Crystals that contain indium and their calculated formation energy, effective electron mass, density and mean nearest-neighbour distance

For 18 crystals that contain indium, the table gives the formation energy, effective electron mass, density and mean nearest-neighbour distance as obtained from PBEsol calculations carried out with GPAW 26.7.0.

```
crystal,formation energy (eV/atom),electron mass (mₑ),density (g/cm³),mean nearest-neighbour distance (Å)
Sr2VInO6 (Fm-3m),-2.468,2.11,5.772,2.083
AlIn2Cu3O6 (C2/m),-1.417,0.52,6.073,1.904
YScInN3 (P3m1),-1.226,0.47,6.386,2.302
KInBr2 (P-3m1),-1.245,0.37,3.737,3.267
GaInSeS (Pm),-0.515,0.30,5.494,2.484
LiInS2 (I-42d),-0.955,0.29,3.426,2.437
YSc2InN4 (P2/m),-1.418,0.27,5.921,2.270
Rb2GaInSe4 (I-42m),-0.904,0.21,4.878,2.711
In2ICl (C2/m),-0.690,0.19,5.223,3.005
In2O3 (Ia-3),-1.659,0.17,7.052,2.141
ZnIn2Se2S2 (Cmm2),-0.608,0.14,4.938,2.412
Al2In2SbP3 (Amm2),-0.263,0.12,4.178,2.463
LiIn2AgTe4 (I-4),-0.400,0.10,5.455,2.745
AlIn5P6 (P-4m2),-0.273,0.08,4.463,2.501
Al2InSbAs2 (Imm2),-0.253,0.06,4.625,2.523
Al3Ga3In2As8 (C2),-0.311,0.05,4.800,2.478
Al3GaIn4As8 (I-4m2),-0.290,0.04,4.948,2.512
In4AsP3 (Amm2),-0.212,0.03,5.019,2.552
```

Crystals with a higher formation energy tend to have a smaller effective electron mass, although the trend is not without exceptions. An exception is found in GaInSeS and In2O3, where the crystal with the higher formation energy, GaInSeS (-0.515 eV/atom against -1.659 eV/atom), has the larger effective electron mass, 0.30 mₑ against 0.17 mₑ. One more exception involves YScInN3 and YSc2InN4. If we compare the two, the formation energy of YScInN3 is higher, -1.226 eV/atom against -1.418 eV/atom. Its effective electron mass, however, is larger: 0.47 mₑ for YScInN3 and 0.27 mₑ for YSc2InN4. Among the entries, 3 crystals contain oxygen. Their effective electron mass averages 0.93 mₑ, while the others average 0.18 mₑ.